# Mean nearest-neighbour distance, minimum direct gap and density of crystals of space group I4/mmm, calculated values

I computed the mean nearest-neighbour distance, minimum direct gap and density for 14 crystals of space group I4/mmm with PBEsol, using ABINIT, and collect the results in the following table. Unlike the other columns, the mean atomic mass comes from the formula and not from any calculation.

| crystal | mean atomic mass (u) | mean nearest-neighbour distance (Å) | minimum direct gap (eV) | density (g/cm³) |
|---|---|---|---|---|
| CaO2 | 24 | 1.80 | 3.0 | 3.4 |
| Sc2AlN3 | 26 | 2.09 | 0.3 | 4.3 |
| Sc3AlN4 | 27 | 2.15 | 0.3 | 4.3 |
| Al2GaN3 | 28 | 2.03 | 3.5 | 5.3 |
| Sc2GaN3 | 34 | 2.15 | 0.4 | 5.2 |
| SrO2 | 40 | 1.84 | 2.8 | 4.9 |
| Li2MgTa2O7 | 43 | 2.01 | 2.8 | 6.2 |
| Cs2MgH2F2 | 47 | 2.29 | 3.6 | 4.2 |
| K2HgF4 | 51 | 2.31 | 3.4 | 4.3 |
| Rb2Li2Br2O | 52 | 2.56 | 2.1 | 3.6 |
| BaLi2Ta2O7 | 52 | 2.04 | 2.6 | 7.2 |
| Na2HgO2 | 56 | 2.11 | 1.8 | 6.0 |
| Sr2TiBr2N2 | 59 | 2.42 | 0.5 | 5.0 |
| Ba2ZnN2 | 74 | 2.13 | 0.4 | 5.6 |

The 3 crystals that contain scandium have a mean minimum direct gap of 0.3 eV. For the others the mean is 2.4 eV. No clear tendency links the mean nearest-neighbour distance to the minimum direct gap among these crystals.